# The density and band gap of crystals that contain sulfur

For 8 crystals that contain sulfur we compute the density and band gap with r2SCAN, using the unnamed plane-wave code, and collect the results in the table below.

```
crystal          density (g/cm³)  band gap (eV)
SnSO5 (Pnma)                 3.6           1.53
LuSc3S4 (Pm-3m)              5.0           0.00
TiS2 (P4_2/nmc)              3.4           0.23
Zr2S3O (Pmc2_1)              5.1           0.18
Hg3Se2S (P3m1)               7.7           0.00
Zn5Te2S3 (R3m)               4.9           0.76
Sn2SeS3 (C2)                 3.8           2.13
In2S3 (R-3)                  4.7           1.00
```

The density spans a range from 3.4 g/cm³ for TiS2 to 7.7 g/cm³ for Hg3Se2S. The table shows a general tendency for the density to drop as the band gap grows. Sn2SeS3 and TiS2 depart from the trend. With a band gap of 2.13 eV, Sn2SeS3 exceeds TiS2 (0.23 eV), yet the density of Sn2SeS3, 3.8 g/cm³, is higher than that of TiS2, 3.4 g/cm³.